**Calculated mean nearest-neighbour distance and band gap of crystals that contain calcium**

Here we collect the mean nearest-neighbour distance and band gap of 10 crystals that contain calcium. The values come from calculations with WC, run in GPAW. The column for mean atomic mass does not come from the calculations. It is taken from the formula.

| crystal | mean nearest-neighbour distance (Å) | mean atomic mass (u) | band gap (eV) |
|---|---|---|---|
| CaF2 (fluorite) | 2.344 | 26 | 7.3 |
| CaO (rock salt) | 2.388 | 28 | 3.6 |
| Ca2MgPN (P4/mmm) | 2.396 | 30 | 0.0 |
| Ca2MgAsN (P4/mmm) | 2.420 | 39 | 0.0 |
| CaCl2 (Pnnm) | 2.721 | 37 | 5.4 |
| CaIn2As2 (P6_3/mmc) | 2.752 | 84 | 0.0 |
| CaCl2 (rutile) | 2.722 | 37 | 5.3 |
| CaCo2O4 (spinel) | 1.964 | 32 | 1.0 |
| CaCu2Ge2 (I4/mmm) | 2.572 | 62 | 0.0 |
| CaBe2Ge2 (P4/nmm) | 2.477 | 41 | 0.0 |

CaIn2As2 has the largest mean nearest-neighbour distance in the table, 2.752 Å. CaCo2O4 has the smallest, 1.964 Å. In most cases, a larger mean nearest-neighbour distance comes with a higher mean atomic mass. CaCl2 (rutile) and CaBe2Ge2 go against this trend. CaCl2 (rutile) has the larger mean nearest-neighbour distance of the two, 2.722 Å against 2.477 Å. Yet its mean atomic mass is lower: 37 u against 41 u.